Listed below are 14 crystals that contain oxygen together with their mean nearest-neighbour distance and minimum direct gap. All values were obtained from PBEsol calculations performed in VASP.

| crystal | structure | mean nearest-neighbour distance (Å) | minimum direct gap (eV) |
|---|---|---|---|
| SiGe2PbO8 | Pmmm | 1.8912 | 0.16 |
| YCu3Au2O6 | C2/m | 1.8711 | 0.76 |
| BaTiSO2 | P4/mmm | 2.2806 | 0.79 |
| LaSiO | R-3m | 2.3935 | 0.80 |
| SiSn3O8 | Cmmm | 1.9100 | 1.22 |
| CrWO6 | P2_1 | 1.7141 | 1.26 |
| Ba2SrTi3O9 | Cmm2 | 2.0832 | 2.10 |
| ZnO2 | Pa-3 | 1.6895 | 2.29 |
| Mg2TiO4 | Imma | 1.9683 | 2.70 |
| CaTiSnPbO6 | F-43m | 2.1203 | 3.12 |
| LaYSc2O6 | P-3m1 | 2.1052 | 3.24 |
| SrZrAl2O6 | R32 | 1.9564 | 3.57 |
| LaAlO3 | Cmcm | 1.8768 | 4.40 |
| SiO2 | Cmce | 1.6118 | 5.48 |

Of the crystals listed, SiO2 has the largest minimum direct gap (5.48 eV) and SiGe2PbO8 the smallest (0.16 eV). These data do not suggest a clear dependence of the minimum direct gap on the mean nearest-neighbour distance.

Calculations of this kind do not show whether all of these crystals can be made. Some of them exist only on paper.